Distance to the site's neighbours and change in volume per atom calculated for point defects in crystals that contain phosphorus

Listed below are 7 point defects in crystals that contain phosphorus together with their distance to the site's neighbours and change in volume per atom. Each value comes from a calculation with GFN1-xTB in tblite.

| crystal | crystal structure | defect | mean distance to neighbours (Å) | change in volume (%) |
|---|---|---|---|---|
| Ga3As2P | P3m1 | N-doped, cell of 24 atoms | 2.21 | −4.057 |
| In6As5P | P3m1 | C-doped, cell of 48 atoms | 2.28 | −2.498 |
| Al3Ga3As4P2 | P3m1 | 11.1% Si | 2.33 | 0.447 |
| AlGa2In2P5 | Cm | Mg-doped, cell of 30 atoms | 2.48 | −0.609 |
| Al5GaP6 | Cm | Se-doped, cell of 36 atoms | 2.53 | 2.131 |
| Ga3In2P5 | Imm2 | Sn-doped, cell of 30 atoms | 2.60 | 2.163 |
| InP | zinc blende | S-doped, cell of 32 atoms | 2.61 | 0.486 |

The distance to the site's neighbours and the change in volume per atom mostly move in the same direction. A crystal with a larger distance to the site's neighbours usually also has a larger change in volume per atom. One exception: Mg-doped AlGa2In2P5 has a larger distance to the site's neighbours than Al3Ga3As4P2 with 11.1% Si (2.48 Å against 2.33 Å), while the change in volume per atom of Mg-doped AlGa2In2P5 is smaller (−0.609 % against 0.447 %). The 3 crystals that contain arsenic have a mean distance to the site's neighbours of 2.27 Å. For the others, the mean is 2.55 Å.